The table lists the effective electron mass, volume per atom, band gap and formation energy of 6 crystals of three elements, calculated with PBEsol in VASP 6.6.1.

```json
[
  {"crystal": "Si4GeSn (C222_1)", "electron mass (mₑ)": 0.264, "volume per atom (Å³)": 22.530, "band gap (eV)": 0.3, "formation energy (eV/atom)": 0.0774},
  {"crystal": "TiSn5N8 (F-43m)", "electron mass (mₑ)": 0.163, "volume per atom (Å³)": 12.805, "band gap (eV)": 1.1, "formation energy (eV/atom)": -0.1676},
  {"crystal": "Al5In3P8 (P3m1)", "electron mass (mₑ)": 0.390, "volume per atom (Å³)": 22.213, "band gap (eV)": 1.1, "formation energy (eV/atom)": -0.4056},
  {"crystal": "YAlS3 (R32)", "electron mass (mₑ)": 0.681, "volume per atom (Å³)": 20.789, "band gap (eV)": 1.7, "formation energy (eV/atom)": -1.5058},
  {"crystal": "CaAsO3 (Fm-3m)", "electron mass (mₑ)": 0.239, "volume per atom (Å³)": 11.651, "band gap (eV)": 0.4, "formation energy (eV/atom)": -1.9408},
  {"crystal": "Ba3SO2 (I4/mmm)", "electron mass (mₑ)": 0.415, "volume per atom (Å³)": 25.495, "band gap (eV)": 1.7, "formation energy (eV/atom)": -2.2516}
]
```

As a rule, the crystals with the larger effective electron mass are also those whose band gap is larger. Si4GeSn and TiSn5N8 go against this tendency. The effective electron mass of Si4GeSn is larger (0.264 mₑ against 0.163 mₑ), while its band gap is smaller: 0.3 eV against 1.1 eV.